### Distance to the site's neighbours and change in volume per atom computed for point defects in crystals that contain sulfur

Table 1 gives calculated values of distance to the site's neighbours and change in volume per atom for 8 point defects in crystals that contain sulfur. The calculations used SevenNet-0 and were run in SevenNet.

| crystal | crystal structure | defect | mean distance to neighbours (Å) | change in volume (%) |
|---|---|---|---|---|
| In2CuS4 | spinel | Mn-doped, cell of 28 atoms | 2.3747 | -2.8 |
| AlGaIn2S6 | R3 | Mo-doped, cell of 30 atoms | 2.4895 | -1.6 |
| Li2Mg3As2S | P4/mmm | Si-doped, cell of 32 atoms | 2.7652 | -0.3 |
| ZnCd2TeSeS | Pmm2 | Sb-doped, cell of 24 atoms | 2.7001 | 3.1 |
| Sn2SeS | R-3m | Br-doped, cell of 28 atoms | 3.1911 | 3.5 |
| ScS | rock salt | 3.7% Se | 2.7359 | 0.6 |
| CdHg5S6 | Pm | 20% Al | 2.3516 | -3.5 |
| Cd3TeSeS | P3m1 | 25% I | 3.0391 | 4.0 |

The data show a tendency for the change in volume per atom and the distance to the site's neighbours to move together. A crystal with a larger change in volume per atom mostly has a larger distance to the site's neighbours. A counterexample is found in Sb-doped ZnCd2TeSeS and Si-doped Li2Mg3As2S. With 3.1 % against -0.3 %, Sb-doped ZnCd2TeSeS has the larger change in volume per atom. With 2.7001 Å against 2.7652 Å, its distance to the site's neighbours is still smaller than that of Si-doped Li2Mg3As2S. Br-doped Sn2SeS shows the largest distance to the site's neighbours in the table, with 3.1911 Å. CdHg5S6 with 20% Al lies at the other end, with 2.3516 Å. The 3 crystals that contain selenium have a mean distance to the site's neighbours of 2.9768 Å. The remaining crystals average 2.5434 Å.